Computed elastic constant C33, Young's modulus, lattice parameter a and elastic constant C44 for a set of crystals of space group P312 that contain molybdenum

The table lists the elastic constant C33, Young's modulus, lattice parameter a and elastic constant C44 of 8 crystals of space group P312 that contain molybdenum, calculated with PET-MAD-S 1.6 in UPET 0.3.1.

| crystal | C33 (GPa) | Young's modulus (GPa) | a (Å) | C44 (GPa) |
|---|---|---|---|---|
| MoGePbO6 | 105.2 | 107 | 5.1192 | 37 |
| CaTiMoO6 | 108.7 | 130 | 5.1191 | 45 |
| BaMoGeO6 | 109.4 | 100 | 5.1399 | 32 |
| SrMoGeO6 | 118.2 | 116 | 5.0987 | 39 |
| CaMoGeO6 | 121.4 | 130 | 5.0574 | 42 |
| HfCdMoO6 | 124.1 | 123 | 5.2973 | 33 |
| CdMoSiO6 | 158.6 | 149 | 4.9228 | 37 |
| Al10WMo | 270.8 | 215 | 4.8652 | 93 |

The lattice parameter a ranged from 4.8652 Å for Al10WMo to 5.2973 Å for HfCdMoO6. A tendency was seen for the lattice parameter a to be smaller in crystals with a higher Young's modulus. For HfCdMoO6 and MoGePbO6, the relation was reversed: HfCdMoO6 had the higher Young's modulus (123 GPa, compared with 107 GPa), yet its lattice parameter a (5.2973 Å) was larger than that of MoGePbO6 (5.1192 Å).